**Calculation of band gap and ionisation energy for films with (11-20) faces**

The table lists the band gap and ionisation energy of 16 films with (11-20) faces, as calculated with PBE in GPAW. Before the values were calculated, the structures were relaxed with r2SCAN.

```
crystal           crystal structure             film  band gap (eV)  ionisation energy (eV)
CsCrS2(11-20)                  R-3m            7.3 Å          0.186                    2.71
Ba2PCl(11-20)                  R-3m            9.2 Å          1.177                    2.98
KSn2AsBr2(11-20)              P-6m2            6.3 Å          0.220                    4.35
PbS(11-20)                   P6_3mc            8.2 Å          1.121                    4.60
Si3Ge(11-20)                    R3m  7.8 Å, H-capped          1.194                    4.65
AlGaBAs3(11-20)                P3m1            9.6 Å          0.659                    4.86
NaYS2(11-20)                   R-3m            7.9 Å          2.445                    5.00
Mg2PCl(11-20)                 P-6m2            9.0 Å          1.795                    5.00
SiGe(11-20)                   P-6m2  5.9 Å, H-capped          1.941                    5.07
AlInSbP(11-20)                  R3m            6.4 Å          0.464                    5.10
Al2GaAs3(11-20)                P3m1            4.0 Å          1.907                    5.38
ZnCdTe2(11-20)                 P3m1            6.6 Å          1.998                    5.43
InP(11-20)                 wurtzite            6.3 Å          1.356                    5.43
Cd2PI(11-20)                   P3m1            4.3 Å          2.291                    5.54
MgHgTeSe(11-20)                 R3m            4.4 Å          2.220                    5.57
NaCNO(11-20)                    R3m            3.5 Å          5.009                    6.54
```

Crystals with a larger band gap tend to have a higher ionisation energy as well. One exception is given by NaYS2(11-20), whose band gap (2.445 eV) is larger than that of InP(11-20) (1.356 eV) while its ionisation energy (5.00 eV) is lower than that of InP(11-20) (5.43 eV).

The mean ionisation energy is 4.10 eV for the 3 crystals that contain sulfur and 5.07 eV for all others. The highest ionisation energy in the table is found for NaCNO(11-20) (6.54 eV), the lowest for CsCrS2(11-20) (2.71 eV). The band gap is nearly the same for Ba2PCl(11-20) (1.177 eV) and Si3Ge(11-20) (1.194 eV), but the ionisation energy differs clearly: 2.98 eV against 4.65 eV.